**Table of lattice parameter a, density and formation energy: crystals of the NiAs type**

For 9 crystals of the NiAs type, lattice parameter a, density and formation energy were calculated with r2SCAN-L in VASP 6.6.1, and the table gives the results. Mean atomic masses come from the formulas, not from the calculations.

| crystal | a (Å) | density (g/cm³) | mean atomic mass (u) | formation energy (eV/atom) |
|---|---|---|---|---|
| AuSi | 3.906 | 10.148 | 113 | 0.2919 |
| AlSb | 4.128 | 5.286 | 74 | 0.0191 |
| AuBi | 4.629 | 12.856 | 203 | −0.0086 |
| AuSn | 4.391 | 11.064 | 158 | −0.0997 |
| AuPb | 4.601 | 12.772 | 202 | −0.1051 |
| AlP | 3.587 | 3.032 | 29 | −0.4166 |
| CrP | 3.094 | 5.588 | 41 | −0.4388 |
| MoP | 3.244 | 7.205 | 63 | −0.5841 |
| MgS | 3.624 | 2.700 | 28 | −1.5920 |

As a rule, though not in every case, the crystals with a higher mean atomic mass also have a larger lattice parameter a. CrP and MgS go against this tendency. The mean atomic mass of CrP is 41 u and that of MgS is 28 u, but the lattice parameter a of CrP, 3.094 Å, is smaller than that of MgS, 3.624 Å. The 3 crystals that contain phosphorus have a mean lattice parameter a of 3.308 Å, the others one of 4.213 Å. AuBi has the largest lattice parameter a in the table, 4.629 Å. The smallest belongs to CrP, with 3.094 Å.